The table below lists the maximum atomic spin moment and maximum gap near the Fermi level of 10 point defects in crystals that contain manganese, all calculated with PBEsol in GPAW 26.7.0.

```
crystal	crystal structure	defect	max. spin moment of an atom (μB)	max. gap near the Fermi level (eV)
Mn2In2O7	Fd-3m	Mn vacancy, cell of 43 atoms	2.76	0.218
MnZnTe2	P-4m2	Mn vacancy, cell of 31 atoms	3.94	0.355
MnF2	P4_2/mnm	Ni-doped, cell of 24 atoms	4.42	0.955
ZrMnO3	R3c	Zr-on-Mn antisite, cell of 40 atoms	4.16	0.979
Lu2MnS4	spinel	Lu vacancy, cell of 27 atoms	3.96	0.481
MnSe	rock salt	Te-doped, cell of 28 atoms	3.98	0.261
ZrMn2SnO6	R3	Bi-doped, cell of 40 atoms	4.22	0.636
KMnF3	cubic perovskite	Fe-doped, cell of 40 atoms	4.37	1.397
MgMnO2	P2_1/m	Mn-on-Mg antisite (site 2 of 2), cell of 32 atoms	4.22	0.571
RbMnF3	cubic perovskite	Cr-doped, cell of 40 atoms	4.38	0.925
```

The maximum atomic spin moment is largest for Ni-doped MnF2, at 4.42 μB, and smallest for the Mn vacancy in Mn2In2O7, at 2.76 μB. Crystals with a larger maximum atomic spin moment tend to have a larger maximum gap near the Fermi level as well, though the trend is not strict. The trend breaks for Ni-doped MnF2 relative to Fe-doped KMnF3, where a larger maximum atomic spin moment (4.42 μB rather than 4.37 μB) comes with a maximum gap near the Fermi level that is smaller, namely 0.955 eV rather than 1.397 eV. Fe-doped KMnF3 and Cr-doped RbMnF3 are close in maximum atomic spin moment (4.37 μB compared with 4.38 μB) while their maximum gap near the Fermi level values, 1.397 eV and 0.925 eV, are well apart. For the 3 crystals that contain fluorine, the mean maximum atomic spin moment is 4.39 μB. The rest of the table averages 3.89 μB.